# Table of electron affinity and band gap: films with (11-20) faces

For 8 films with (11-20) faces we have calculated the electron affinity and band gap with PBE+D3(BJ), and the runs were done in CP2K. The results are tabulated below. These runs used structures relaxed previously with LDA.

| crystal | crystal structure | film | electron affinity (eV) | band gap (eV) |
|---|---|---|---|---|
| LiBSe2(11-20) | P3m1 | 8.8 Å | 3.2 | 1.27 |
| Cd2TeS(11-20) | P3m1 | 4.3 Å | 3.2 | 2.54 |
| Al4C3(11-20) | R-3m | 8.3 Å | 3.7 | 0.94 |
| Hg3TeS2(11-20) | P3m1 | 8.5 Å | 4.4 | 0.74 |
| ZnSiN2(11-20) | R3m | 7.6 Å | 4.2 | 1.22 |
| Hg2TeSe(11-20) | P3m1 | 8.9 Å | 4.3 | 0.84 |
| ZnTe(11-20) | wurtzite | 6.4 Å | 3.2 | 1.95 |
| La2AlGaO6(11-20) | R-3 | 5.4 Å | 2.4 | 3.41 |

Of the crystals listed, La2AlGaO6(11-20) has the largest band gap, at 3.41 eV, whilst Hg3TeS2(11-20) has the smallest, at 0.74 eV. On the whole, crystals with a larger electron affinity have a smaller band gap. The tendency is not without exceptions. Compare ZnSiN2(11-20) and Al4C3(11-20). Although ZnSiN2(11-20) has the larger electron affinity (4.2 eV, with 3.7 eV for Al4C3(11-20)), its band gap is larger, at 1.22 eV against 0.94 eV.